**Elastic constant C44 and elastic constant C13 for a set of crystals that contain silicon**

This table gives calculated elastic constant C44 and elastic constant C13 for 14 crystals that contain silicon. The method is SevenNet-l3i5, and the calculations were done in SevenNet 0.13.0. Unlike the other columns, the mean atomic mass needs no calculation. The formula fixes it.

| crystal | C44 (GPa) | C13 (GPa) | mean atomic mass (u) |
|---|---|---|---|
| NbWSiC (R3m) | 86.2 | 187.2 | 79 |
| Ir2Si3 (P-3m1) | 37.4 | 182.2 | 94 |
| Ni3PdPt2Si6 (P4mm) | 54.8 | 167.8 | 70 |
| Pd3IrSi4 (P4mm) | 47.2 | 162.1 | 78 |
| CoNi4Si10 (I4/mmm) | 32.1 | 151.3 | 38 |
| TaNbSi3C5 (P3m1) | 45.7 | 128.7 | 42 |
| Co3RuSi3Ge (R3) | 70.4 | 126.7 | 54 |
| MgZn3Si4N8 (R-3m) | 27.3 | 102.1 | 28 |
| PtSi5SnC5 (P3m1) | 51.8 | 101.8 | 43 |
| TaSi7Ge4C4 (P3m1) | 5.5 | 99.7 | 45 |
| Si7PbC8 (P3m1) | 88.8 | 99.4 | 31 |
| TiSiO4 (P6_3mc) | 21.2 | 83.5 | 23 |
| Sr2CdSi2O7 (P-42_1m) | 22.4 | 43.8 | 38 |
| SiO2 (P3_121) | 50.6 | 8.1 | 20 |

The elastic constant C13 is highest for NbWSiC, at 187.2 GPa, and lowest for SiO2, at 8.1 GPa. Crystals with a higher elastic constant C13 tend to have a higher mean atomic mass as well. Compare CoNi4Si10 with TaSi7Ge4C4. With 151.3 GPa against 99.7 GPa, CoNi4Si10 has the higher elastic constant C13. Its mean atomic mass, however, is lower, at 38 u against 45 u. The mean elastic constant C13 is 45.1 GPa for the 3 crystals that contain oxygen and 137.2 GPa for all others.